Calculations with PBEsol in GPAW 26.7.0 give the formation energies listed below for 17 crystals of space group Pmm2. The mean atomic mass follows from the chemical formula alone and is not a result of the calculations.

```
crystal       formation energy (eV/atom)  mean atomic mass (u)
SiGeSnPb                           0.222                 106.7
Al2InBSb2As2                       0.027                  71.6
Ga2InAuSb4                        -0.019                 117.3
In2Ag3Au3                         -0.026                 143.0
Mn4Pb4As3P                        -0.033                 108.7
MnNi6Pt                           -0.038                  75.3
Ni6Sn2BiSb                        -0.126                  92.0
Ga4In4Sb5As3                      -0.129                  98.2
AlTlAsP                           -0.147                  84.3
Ga5BAs6                           -0.189                  67.4
NbNiSi2                           -0.417                  51.9
HfNiSi2                           -0.494                  73.3
Ti3VSi8                           -0.588                  34.9
Ti2Ni3PdSi2                       -0.655                  54.3
Al4NiPt2Ir                        -0.835                  93.6
ReMoO6                            -1.830                  47.3
SrCaTi2O6                         -3.203                  31.9
```

As a general tendency, the formation energy is higher where the mean atomic mass is higher. One exception concerns Ga4In4Sb5As3 and Al2InBSb2As2. The mean atomic mass is higher for Ga4In4Sb5As3 (98.2 u) than for Al2InBSb2As2 (71.6 u), while the formation energy of Ga4In4Sb5As3, at -0.129 eV/atom, is lower than that of Al2InBSb2As2, at 0.027 eV/atom. Similarly, Al4NiPt2Ir and Ga5BAs6 do not conform. The mean atomic mass of Al4NiPt2Ir, 93.6 u, is higher than the 67.4 u of Ga5BAs6. Even so, the formation energy of Al4NiPt2Ir (-0.835 eV/atom) is lower than that of Ga5BAs6 (-0.189 eV/atom). The formation energy is highest for SiGeSnPb, at 0.222 eV/atom, and lowest for SrCaTi2O6, at -3.203 eV/atom. Averaged over the 3 crystals that contain titanium, the formation energy is -1.482 eV/atom. For the remaining crystals the mean is -0.288 eV/atom.